Table: band gap, longitudinal speed of sound and lattice parameter a, crystals of space group P-43m

Table of band gap, longitudinal speed of sound and lattice parameter a, calculated with HSE06 in the unnamed plane-wave code, covering 11 crystals of space group P-43m. The column of mean atomic mass was worked out from the formulae, not calculated.

| crystal | band gap (eV) | mean atomic mass (u) | longitudinal speed of sound (km/s) | a (Å) |
|---|---|---|---|---|
| MgBe7C4 | 1.7 | 11.29 | 12.5 | 4.48 |
| ScAl3N4 | 4.5 | 22.74 | 9.7 | 4.49 |
| Sc3AlN4 | 3.7 | 27.23 | 8.4 | 4.74 |
| Zn3GaN4 | 0.0 | 40.24 | 5.9 | 4.55 |
| BeCu3S4 | 0.0 | 40.99 | 5.7 | 5.11 |
| In3BN4 | 0.8 | 51.41 | 6.6 | 4.63 |
| ZrTi3Ni4Ge4 | 0.8 | 63.34 | 6.4 | 5.67 |
| Zr3TiNi4Ge4 | 0.8 | 70.57 | 6.2 | 5.79 |
| Ti4Ni3PtGe4 | 0.5 | 71.10 | 6.1 | 5.69 |
| BeCu3Te4 | 0.0 | 88.76 | 3.5 | 5.80 |
| Ti4NiPt3Ge4 | 1.1 | 93.83 | 5.4 | 5.85 |

In crystals whose longitudinal speed of sound is higher, the mean atomic mass is mostly lower. Against the trend, ZrTi3Ni4Ge4 has a mean atomic mass of 63.34 u, higher than the 40.24 u of Zn3GaN4, even though its longitudinal speed of sound of 6.4 km/s is higher than the 5.9 km/s of Zn3GaN4. The highest longitudinal speed of sound in the table is that of MgBe7C4 (12.5 km/s), the lowest that of BeCu3Te4 (3.5 km/s).

Caution: some of these crystals exist only on paper, and the calculations cannot tell which of them can be made.